**Table of elastic constant C12, Young's modulus, electronic permittivity and Poisson's ratio for crystals of two elements**

Listed below are 13 crystals of two elements with their elastic constant C12, Young's modulus, electronic permittivity and Poisson's ratio. All values were computed with PBE using VASP.

| crystal | structure | C12 (GPa) | Young's modulus (GPa) | electronic relative permittivity | Poisson's ratio |
|---|---|---|---|---|---|
| BN | zinc blende | 170.2 | 856.7 | 4.61 | 0.1177 |
| Si3N4 | Fd-3m | 182.9 | 581.5 | 5.29 | 0.1695 |
| SiC | zinc blende | 126.8 | 433.6 | 7.00 | 0.1597 |
| BAs | wurtzite | 52.2 | 288.0 | 9.68 | 0.1371 |
| BAs | zinc blende | 64.7 | 284.8 | 9.86 | 0.1402 |
| BSb | zinc blende | 55.6 | 195.8 | 11.45 | 0.1684 |
| ZrO2 | P4_2/nmc | 210.2 | 138.1 | 5.49 | 0.3607 |
| ZrO2 | I4_1/amd | 103.2 | 111.6 | 4.44 | 0.3937 |
| SiO2 | R32 | 30.2 | 71.8 | 2.11 | 0.3159 |
| Ba2O3 | I4_1md | 20.4 | 60.1 | 4.00 | 0.3185 |
| LiI | rock salt | 13.2 | 30.8 | 4.11 | 0.2422 |
| TlI | rock salt | 4.3 | 15.5 | 5.51 | 0.3087 |
| CsI | CsCl type | 4.2 | 13.8 | 3.19 | 0.2664 |

The highest Young's modulus in the table belongs to BN (856.7 GPa), the lowest to CsI (13.8 GPa). The elastic constant C12 and the Young's modulus broadly increase together across the table. ZrO2 (P4_2/nmc) and SiC depart from this. ZrO2 (P4_2/nmc) has the higher elastic constant C12 (210.2 GPa against 126.8 GPa), yet its Young's modulus is lower (138.1 GPa against 433.6 GPa).